Calculated surface energy, work function, mean nearest-neighbour distance and density of states near the Fermi level for films with (110) faces that contain boron

For 14 films with (110) faces that contain boron, the surface energy, work function, mean nearest-neighbour distance and density of states near the Fermi level were calculated with PBEsol. The calculations were done in VASP. The table shows the results.

```json
[
  {"crystal": "FeCoB(110)", "crystal structure": "Fmmm", "film": "7.1 Å", "surface energy (J/m²)": 3.00, "work function (eV)": 4.56, "mean nearest-neighbour distance (Å)": 2.02, "DOS within 0.2 eV of the Fermi level (states/eV per atom)": 0.764},
  {"crystal": "CoNiB(110)", "crystal structure": "Fmmm", "film": "7.1 Å", "surface energy (J/m²)": 2.94, "work function (eV)": 4.85, "mean nearest-neighbour distance (Å)": 2.02, "DOS within 0.2 eV of the Fermi level (states/eV per atom)": 0.992},
  {"crystal": "ScTaB2(110)", "crystal structure": "Pmn2_1", "film": "8.4 Å", "surface energy (J/m²)": 2.88, "work function (eV)": 3.82, "mean nearest-neighbour distance (Å)": 2.07, "DOS within 0.2 eV of the Fermi level (states/eV per atom)": 0.524},
  {"crystal": "Fe3NiB2(110)", "crystal structure": "Fmm2", "film": "7.2 Å", "surface energy (J/m²)": 2.87, "work function (eV)": 4.54, "mean nearest-neighbour distance (Å)": 2.03, "DOS within 0.2 eV of the Fermi level (states/eV per atom)": 0.685},
  {"crystal": "FeCoNi2B2(110)", "crystal structure": "Fmm2", "film": "7.2 Å", "surface energy (J/m²)": 2.86, "work function (eV)": 4.71, "mean nearest-neighbour distance (Å)": 2.02, "DOS within 0.2 eV of the Fermi level (states/eV per atom)": 0.904},
  {"crystal": "CoNi3B2(110)", "crystal structure": "Fmm2", "film": "5.4 Å", "surface energy (J/m²)": 2.84, "work function (eV)": 4.94, "mean nearest-neighbour distance (Å)": 2.02, "DOS within 0.2 eV of the Fermi level (states/eV per atom)": 0.919},
  {"crystal": "FeNi3B2(110)", "crystal structure": "Fmm2", "film": "7.2 Å", "surface energy (J/m²)": 2.76, "work function (eV)": 4.75, "mean nearest-neighbour distance (Å)": 2.02, "DOS within 0.2 eV of the Fermi level (states/eV per atom)": 0.847},
  {"crystal": "MnCoNi2B2(110)", "crystal structure": "Fmm2", "film": "3.6 Å", "surface energy (J/m²)": 2.76, "work function (eV)": 4.55, "mean nearest-neighbour distance (Å)": 1.96, "DOS within 0.2 eV of the Fermi level (states/eV per atom)": 0.881},
  {"crystal": "FeNiB(110)", "crystal structure": "Fmmm", "film": "3.6 Å", "surface energy (J/m²)": 2.72, "work function (eV)": 4.63, "mean nearest-neighbour distance (Å)": 1.96, "DOS within 0.2 eV of the Fermi level (states/eV per atom)": 0.983},
  {"crystal": "MnCoB4(110)", "crystal structure": "Pmm2", "film": "4.7 Å", "surface energy (J/m²)": 2.72, "work function (eV)": 5.19, "mean nearest-neighbour distance (Å)": 1.77, "DOS within 0.2 eV of the Fermi level (states/eV per atom)": 0.559},
  {"crystal": "CrB4(110)", "crystal structure": "Immm", "film": "7.3 Å", "surface energy (J/m²)": 2.69, "work function (eV)": 5.30, "mean nearest-neighbour distance (Å)": 1.77, "DOS within 0.2 eV of the Fermi level (states/eV per atom)": 0.389},
  {"crystal": "HfTaB2(110)", "crystal structure": "P4/mmm", "film": "9.3 Å", "surface energy (J/m²)": 2.45, "work function (eV)": 5.00, "mean nearest-neighbour distance (Å)": 2.29, "DOS within 0.2 eV of the Fermi level (states/eV per atom)": 0.591},
  {"crystal": "FeNiB2(110)", "crystal structure": "Amm2", "film": "4.1 Å", "surface energy (J/m²)": 2.31, "work function (eV)": 5.40, "mean nearest-neighbour distance (Å)": 1.88, "DOS within 0.2 eV of the Fermi level (states/eV per atom)": 0.661},
  {"crystal": "CoNiB2(110)", "crystal structure": "Amm2", "film": "5.2 Å", "surface energy (J/m²)": 2.16, "work function (eV)": 5.40, "mean nearest-neighbour distance (Å)": 1.92, "DOS within 0.2 eV of the Fermi level (states/eV per atom)": 0.450}
]
```

The surface energy and the work function seem to move in opposite directions. There may be exceptions to this. Comparing CoNiB(110) and MnCoNi2B2(110) shows an exception. The surface energy is higher for CoNiB(110) (2.94 J/m²) than for MnCoNi2B2(110) (2.76 J/m²). The work function, however, is larger for CoNiB(110) (4.85 eV) than for MnCoNi2B2(110) (4.55 eV). ScTaB2(110) has a surface energy of 2.88 J/m², and FeCoNi2B2(110) has 2.86 J/m². These are nearly the same. Their values of work function, 3.82 eV and 4.71 eV, are clearly different.